This table records the effective hole mass and band gap calculated for 8 crystals of space group Pm that contain sulfur. CP2K 2026.2 was used with PBE throughout. The crystal structures had been relaxed with PBE+D3(BJ) before these calculations.

| crystal | hole mass (mₑ) | band gap (eV) |
|---|---|---|
| WMo3S8 | 0.7 | 0.8 |
| Hf4SeS7 | 0.3 | 0.8 |
| Sn4Se3S5 | 0.6 | 0.7 |
| Zr4SeS7 | 0.3 | 0.7 |
| Mo2TeSeS2 | 1.0 | 0.6 |
| ZrHf3Se4S4 | 0.7 | 0.4 |
| Zr4Se3S5 | 0.4 | 0.4 |
| ZrPtSe2S2 | 0.6 | 0.3 |

No clear relation between the effective hole mass and the band gap was seen in this table. Averaged over the 4 crystals that contain zirconium, the band gap was 0.5 eV. For the rest it was 0.7 eV. Band gaps calculated with PBE are usually smaller than measured ones.